Minimum optical phonon frequency and mean nearest-neighbour distance for a set of crystals of space group P4mm

This table gives the minimum optical phonon frequency and mean nearest-neighbour distance of 8 crystals of space group P4mm. The figures were calculated, using SevenNet-l3i5 within SevenNet 0.13.0. Unlike the other columns, the mean atomic mass is fixed by the formula and was not computed.

```
crystal      mean atomic mass (u)  min. optical phonon at Γ (cm⁻¹)  mean nearest-neighbour distance (Å)
Ba2VPN4                     51.58                             −511                               2.0676
BaTiO3                      46.64                             −154                               2.0992
SrZrCu4Si4                  54.54                              −63                               2.4833
TiPbSeO2                    73.21                               23                               2.1839
CoNi3Pt2Si6                 66.14                               55                               2.3784
Al3NiCuPt                   66.38                               59                               2.5743
CuAgIrRu                   116.18                               77                               2.6795
AlCoNiRe                    82.70                               93                               2.4920
```

As a general trend, a crystal with a higher mean atomic mass tends to have a higher minimum optical phonon frequency too. Compare Ba2VPN4 with BaTiO3. The mean atomic mass is 51.58 u for Ba2VPN4 and 46.64 u for BaTiO3, so Ba2VPN4 has the higher mean atomic mass, but its minimum optical phonon frequency is lower: −511 cm⁻¹ against −154 cm⁻¹. In the table, a negative frequency stands for an imaginary one. An imaginary frequency means that the structure is not stable in this form.